The volume per atom and shortest interatomic distance of 15 elemental crystals were calculated with PBEsol. The program was the unnamed code. The results are in the table.

| crystal | volume per atom (Å³) | shortest distance (Å) |
|---|---|---|
| V (bcc) | 12.95 | 2.56 |
| Be (diamond) | 14.49 | 2.11 |
| V (diamond) | 19.27 | 2.32 |
| Te (diamond) | 44.00 | 3.06 |
| Au (hcp) | 17.04 | 2.86 |
| Pt (fcc) | 15.04 | 2.77 |
| Pb (fcc) | 30.03 | 3.49 |
| C (Pm-3n) | 6.96 | 1.91 |
| Sc (P6_222) | 23.70 | 3.12 |
| Hf (diamond) | 32.40 | 2.76 |
| Be (bcc) | 7.74 | 2.16 |
| Zn (fcc) | 14.13 | 2.71 |
| Cu (P6_3/mmc) | 11.32 | 2.52 |
| Cr (bcc) | 11.15 | 2.44 |
| Yb (fcc) | 32.55 | 3.58 |

As a rule, the shortest interatomic distance is larger in the crystals whose volume per atom is larger. The rule is not strict. Compare V (diamond) and Zn. The volume per atom is larger for V (diamond), 19.27 Å³ against 14.13 Å³. Still, the shortest interatomic distance of V (diamond) is smaller, 2.32 Å against 2.71 Å. Of all the crystals, Te has the largest volume per atom. It is 44.00 Å³. At the other end stands C, with 6.96 Å³.